# Calculated formation energy, mean nearest-neighbour distance and density of crystals that contain zirconium

Below are the formation energy, mean nearest-neighbour distance and density of 12 crystals that contain zirconium, all calculated in GPAW 26.7.0 at the LDA level.

<table>
<tr><th>crystal</th><th>formation energy (eV/atom)</th><th>mean nearest-neighbour distance (Å)</th><th>density (g/cm³)</th></tr>
<tr><td>ZrSiGe2 (Pmm2)</td><td>0.15</td><td>2.54</td><td>5.77</td></tr>
<tr><td>ZrSiC2 (Cm)</td><td>-0.12</td><td>1.95</td><td>4.91</td></tr>
<tr><td>ZrReB4 (P-6m2)</td><td>-0.41</td><td>1.94</td><td>9.29</td></tr>
<tr><td>ZrCl (zinc blende)</td><td>-0.49</td><td>2.44</td><td>4.72</td></tr>
<tr><td>Zr2TiWSi4 (Pm)</td><td>-0.69</td><td>2.50</td><td>7.12</td></tr>
<tr><td>ZrNb3C4 (Pm-3m)</td><td>-0.74</td><td>2.23</td><td>7.80</td></tr>
<tr><td>Zr3C2 (P-3m1)</td><td>-0.82</td><td>2.25</td><td>6.64</td></tr>
<tr><td>ZrGe (rock salt)</td><td>-0.84</td><td>2.68</td><td>7.05</td></tr>
<tr><td>ZrHfNi4Si4 (Cmmm)</td><td>-0.88</td><td>2.35</td><td>7.86</td></tr>
<tr><td>ZrNbB4 (P6/mmm)</td><td>-0.96</td><td>2.01</td><td>6.74</td></tr>
<tr><td>Zr3HfPb4S12 (Pm)</td><td>-1.27</td><td>2.55</td><td>6.23</td></tr>
<tr><td>ZrSiO4 (F-43m)</td><td>-3.25</td><td>1.67</td><td>2.22</td></tr>
</table>

In this table, formation energy and density show no clear relation. At the extremes of formation energy stand ZrSiGe2 with 0.15 eV/atom and ZrSiO4 with -3.25 eV/atom.